### Calculated densities for crystals of space group Cmce

For 10 crystals of space group Cmce, the densities were computed at the PBE level in the unnamed plane-wave code and are listed here. We did not compute the mean atomic mass. It was obtained from the chemical formula.

| crystal | mean atomic mass (u) | density (g/cm³) |
|---|---|---|
| W | 183.8 | 17.91 |
| Ru | 101.1 | 11.59 |
| Ag | 107.9 | 9.49 |
| Pb | 207.2 | 9.11 |
| In | 114.8 | 6.27 |
| Sb | 121.8 | 6.19 |
| Ge | 72.6 | 5.62 |
| Sc | 45.0 | 2.85 |
| Al | 27.0 | 2.19 |
| Mg | 24.3 | 1.74 |

Of the crystals in the table, W had the highest density (17.91 g/cm³) and Mg the lowest density (1.74 g/cm³). In most cases, the crystals with the higher density also showed the higher mean atomic mass. An exception to this was found in Ru compared with Sb: 11.59 g/cm³ against 6.19 g/cm³ for the density, which is higher for Ru, but 101.1 u against 121.8 u for the mean atomic mass, which is lower for Ru. The volume per atom of Sb was 32.65 Å³, against 14.49 Å³ for Ru. This extra room outweighed the heavier atoms and made Sb the less dense crystal. PBE usually gives volumes slightly larger than measured, and so densities slightly too low.